What follows is a table of 7 crystals of four elements. The minimum direct gaps in it were calculated at the HSE06@PBE level with GPAW 26.7.0. The crystal structures were relaxed beforehand with r2SCAN, not with the method used for these values. The mean atomic mass isn't a calculated result. It follows directly from the chemical formula.

| crystal | structure | mean atomic mass (u) | minimum direct gap (eV) |
|---|---|---|---|
| Al4As2PN | Cm | 37.8 | 0.3 |
| Rb2SiI5Br | I4mm | 101.5 | 1.0 |
| Hf3SiGe2N8 | Pm | 58.6 | 3.3 |
| SiGe2SnO8 | C2/m | 35.0 | 3.8 |
| ZnSi2SnO6 | C2/c | 33.6 | 4.3 |
| NaBeAgF4 | P6_3 | 30.8 | 4.6 |
| Si2GeSnO8 | P3m1 | 31.3 | 5.0 |

As a rough rule, crystals with a higher mean atomic mass here tend to have a smaller minimum direct gap, though not in every case. Compare Rb2SiI5Br with Al4As2PN. Although Rb2SiI5Br has the higher mean atomic mass, 101.5 u against 37.8 u, its minimum direct gap of 1.0 eV is larger than that of Al4As2PN, 0.3 eV. Splitting the table helps here: 3 crystals contain oxygen, with a mean minimum direct gap of 4.4 eV, while the others average 2.3 eV. These numbers do not show which of the crystals can be made. Some of them have so far only been described on paper.